**Calculated maximum shift of a host atom, outward shift of the neighbours, defect formation energy and gap between filled and empty levels for point defects in crystals that contain carbon**

This table gives calculated maximum shift of a host atom, outward shift of the neighbours, defect formation energy and gap between filled and empty levels for 8 point defects in crystals that contain carbon. All values come from PBEsol calculations that we run in VASP.

```
crystal  crystal structure                                                                                defect  max. shift of a host atom (Å)  mean outward shift of neighbours (Å)  defect formation energy (eV)  gap between filled and empty levels (eV)
C                  diamond                                                           C vacancy, cell of 53 atoms                           0.12                                   0.1                          6.20                                      0.00
MgCO3                 R-3c                                                           O vacancy, cell of 29 atoms                           0.18                                  -0.2                          5.22                                      3.35
SiC3                   R3m  C vacancy (next to 4 C), −0.75% biaxial strain in the (0001) plane, cell of 27 atoms                           0.34                                   0.2                          4.76                                      0.00
TiSiC2              P6_3mc                                                    C-on-Si antisite, cell of 32 atoms                           0.30                                  -0.2                          4.69                                      0.70
Si5PbC6                 Cm                                             C vacancy (site 5 of 6), cell of 23 atoms                           0.09                                   0.1                          3.92                                      0.00
Si4SnC5               P3m1                                      Si-on-C antisite (site 4 of 5), cell of 40 atoms                           0.28                                   0.2                          3.57                                      0.27
HfC            zinc blende                                                           C vacancy, cell of 31 atoms                           0.04                                   0.0                          1.01                                      0.00
ZrSiC2                P3m1                                     Si-on-Zr antisite (site 3 of 3), cell of 36 atoms                           0.26                                  -0.2                          0.02                                      0.28
```

Most crystals follow one pattern here: the larger the gap between filled and empty levels, the smaller the outward shift of the neighbours. The trend breaks for the Si-on-C antisite in Si4SnC5 and the C vacancy in HfC. Although the gap between filled and empty levels of the Si-on-C antisite in Si4SnC5 is larger (0.27 eV, compared with 0.00 eV for the C vacancy in HfC), the outward shift of the neighbours of the Si-on-C antisite in Si4SnC5 is larger (0.2 Å, compared with 0.0 Å). The defect energies assume neutral defects and atoms exchanged with the pure elements.